Each of the 11 crystals of space group R3m below was calculated with PBE in VASP, and the table gives the resulting longitudinal speed of sound, elastic constant C13, effective electron mass and birefringence.

| crystal | longitudinal speed of sound (km/s) | C13 (GPa) | electron mass (mₑ) | birefringence, extraordinary less ordinary index |
|---|---|---|---|---|
| BaSrSO | 4.3 | 34.2 | 0.5 | 0.002 |
| Al4AsP3 | 7.2 | 39.6 | 0.3 | -0.003 |
| Al2GaB2N5 | 9.5 | 91.7 | 0.4 | -0.029 |
| ZrHfPb2O6 | 4.8 | 74.6 | 0.4 | -0.054 |
| AlAsO3 | 6.1 | 21.1 | 0.7 | -0.061 |
| SrTiO3 | 6.4 | 57.0 | 0.8 | -0.062 |
| AlInO3 | 7.3 | 121.8 | 0.3 | -0.065 |
| ScAlO3 | 9.2 | 137.5 | 1.6 | -0.113 |
| KNbO3 | 5.7 | 44.0 | 0.9 | -0.125 |
| RbScPBr | 4.0 | 17.2 | 1.4 | -0.522 |
| KScPBr | 4.4 | 17.4 | 1.4 | -0.578 |

Sorting by elastic constant C13 roughly sorts by longitudinal speed of sound as well, in the same direction. This does not hold for ZrHfPb2O6 against Al4AsP3. With 74.6 GPa its elastic constant C13 is higher than the 39.6 GPa of Al4AsP3, but its longitudinal speed of sound is lower: 4.8 km/s compared with 7.2 km/s. The longitudinal speed of sound is highest for Al2GaB2N5 (9.5 km/s) and lowest for RbScPBr (4.0 km/s).